## Crystals of four elements: maximum atomic spin moment, mean nearest-neighbour distance and density

All values in the table below are results of calculations with PBE in VASP. They give the maximum atomic spin moment, mean nearest-neighbour distance and density of 11 crystals of four elements.

| crystal | structure | max. spin moment of an atom (μB) | mean nearest-neighbour distance (Å) | density (g/cm³) |
|---|---|---|---|---|
| Co2ReWO8 | P2 | 2.39 | 1.90 | 7.8 |
| LuAlFeO4 | R3m | 3.54 | 1.95 | 6.5 |
| ZrTi2MoO8 | C222 | 1.31 | 2.00 | 4.5 |
| Mg2Co3GeO6 | P3m1 | 2.59 | 2.14 | 5.4 |
| Mg2CdCu3O6 | P3m1 | 0.60 | 2.15 | 6.0 |
| TiAg2PbO4 | I-4m2 | 0.16 | 2.16 | 7.7 |
| TiNb4C2N3 | P-6m2 | 0.18 | 2.22 | 7.3 |
| MnCoNiCu | P4mm | 2.58 | 2.44 | 8.6 |
| FeNi3PdPt3 | P-4m2 | 3.04 | 2.60 | 14.2 |
| MnCo4Pd2Pt | Pmmm | 3.35 | 2.63 | 11.1 |
| LaMnCuGe2 | I-4m2 | 3.33 | 2.65 | 7.1 |

The maximum atomic spin moment ranges from 0.16 μB for TiAg2PbO4 to 3.54 μB for LuAlFeO4. For the crystals in the table, the maximum atomic spin moment does not follow the mean nearest-neighbour distance in any evident way. Averaged over the 3 crystals that contain titanium, the maximum atomic spin moment is 0.55 μB, compared with 2.68 μB for the others.